We calculated the band gap, effective hole mass and effective electron mass of 10 crystals that contain tellurium with r2SCAN, using VASP 6.6.1. The results are given in the table.

| crystal | band gap (eV) | hole mass (mₑ) | electron mass (mₑ) |
|---|---|---|---|
| K2TeCl6 (P2_1/c) | 3.03 | 2.70 | 1.08 |
| Sr2Hf2TeO5 (I422) | 2.17 | 0.38 | 0.64 |
| Mg4Te3S (Cm) | 2.45 | 0.56 | 0.29 |
| Pb7Te3Se3S (Cm) | 0.80 | 0.17 | 0.20 |
| Mg4As2Te (P-6m2) | 1.28 | 0.52 | 0.16 |
| CdPb4Te5 (C2/m) | 0.56 | 0.17 | 0.15 |
| ZnCd3Te2Se2 (Amm2) | 0.90 | 0.22 | 0.10 |
| Zn3HgTe3Se (Cm) | 0.74 | 0.22 | 0.08 |
| ZnInSbTe (R3m) | 0.62 | 0.11 | 0.06 |
| ZnCdHg2Te4 (I-42m) | 0.37 | 0.08 | 0.03 |

The band gap ranges from 0.37 eV for ZnCdHg2Te4 to 3.03 eV for K2TeCl6. In general, a larger effective hole mass goes with a larger band gap, with some exceptions. For Mg4As2Te and Sr2Hf2TeO5 the order is not as expected. Mg4As2Te has a larger effective hole mass (0.52 mₑ against 0.38 mₑ) and a smaller band gap (1.28 eV against 2.17 eV). For the 4 crystals that contain zinc, the mean band gap is 0.66 eV, against 1.72 eV for the rest.